# Crystals that contain molybdenum: computed density and mean nearest-neighbour distance

Collected here are the density and mean nearest-neighbour distance of 10 crystals that contain molybdenum, as obtained from PBEsol calculations in the unnamed plane-wave code. The mean atomic mass in the table is not a result of the calculations but follows from the formula.

```
crystal	structure	density (g/cm³)	mean atomic mass (u)	mean nearest-neighbour distance (Å)
Ti2Cr2MoN5	R3m	6.68	36.6	2.0617
Ti2MoCN2	I4mm	6.63	38.6	2.0854
VMoN2	Pnnm	7.95	43.7	2.0879
ZrHfMo4N6	P312	9.80	61.5	2.1798
ZrTiMoC	P6_3mc	6.89	61.8	2.3239
TaMo2N3	P-6m2	11.42	69.1	2.1723
ZrHf3WMoN6	R3	12.31	82.5	2.2175
Ta2Mo2AsP3	Cm	9.86	90.2	2.4831
ErNbMo2	P2/m	10.69	113.0	2.7505
Ti5Ir6Mo	Pm	14.03	124.1	2.6049
```

Where the mean nearest-neighbour distance is larger, the mean atomic mass is mostly higher too. Against this trend, ZrHfMo4N6 has a larger mean nearest-neighbour distance than TaMo2N3 (2.1798 Å and 2.1723 Å), but a mean atomic mass that is lower, 61.5 u as opposed to 69.1 u. At one end of the range lies ErNbMo2, with a mean nearest-neighbour distance of 2.7505 Å. At the other lies Ti2Cr2MoN5, with 2.0617 Å.